**Ionisation energy, electron affinity and band gap of films with (001) faces**

This table holds ionisation energy, electron affinity and band gap for 6 films with (001) faces, all calculated in GPAW 26.7.0 at the PBE level.

```
crystal       crystal structure                    film  ionisation energy (eV)  electron affinity (eV)  band gap (eV)
Mg2ZnO3(001)                  –  9 Å, Mg at the surface                   4.379                    3.03            1.3
Ge(001)                 diamond        10.1 Å, H-capped                   4.779                    3.86            0.9
SnO2(001)                  Pbcn                   5.3 Å                   7.336                    6.51            0.8
Si(001)                    Cmcm        19.1 Å, H-capped                   4.407                    3.87            0.5
GeO2(001)                     –  7 Å, Ge at the surface                   7.045                    6.61            0.4
Sn(001)                 diamond        11.6 Å, H-capped                   4.837                    4.52            0.3
```

Band gap ranges from 0.3 eV for Sn(001) to 1.3 eV for Mg2ZnO3(001). Crystals with a larger band gap mostly have a smaller electron affinity. SnO2(001) and Si(001) go against this tendency. SnO2(001) has the larger band gap (0.8 eV against 0.5 eV), yet its electron affinity is larger: 6.51 eV against 3.87 eV.